Here we present maximum shift of a host atom and defect formation energy for 9 hydrogen interstitials, all calculated with LDA in CP2K 2026.2.

```
crystal,crystal structure,defect,max. shift of a host atom (Å),defect formation energy (eV)
Al2Ga3BSb5As,Cm,"H interstitial, cell of 25 atoms",0.557,0.060
SnSe2,P6_3mc,"H interstitial, −3% biaxial strain in the (0001) plane, cell of 25 atoms",0.326,0.259
Mo4Se7S,Pm,"H interstitial, cell of 25 atoms",0.056,0.755
Si2Ge3Sn,P3m1,"H interstitial, cell of 49 atoms",0.683,0.921
In6As5P,P3m1,"H interstitial, cell of 37 atoms",0.468,1.112
Ga4TeSeS2,P3m1,"H interstitial, cell of 33 atoms",0.701,1.558
GeO2,P4_2/mnm,"H interstitial, cell of 25 atoms",0.277,1.722
GaN,wurtzite,"H interstitial, cell of 37 atoms",0.440,2.623
LaIO,P4/nmm,"H interstitial, cell of 25 atoms",0.194,2.743
```

The maximum shift of a host atom ranges from 0.056 Å for the H interstitial in Mo4Se7S to 0.701 Å for the H interstitial in Ga4TeSeS2. Across these crystals, the defect formation energy gives little guide to the maximum shift of a host atom. The 3 crystals that contain gallium have a mean maximum shift of a host atom of 0.566 Å, compared with 0.334 Å for the rest.

The defects are neutral, and their energies refer to atoms exchanged with the pure elements.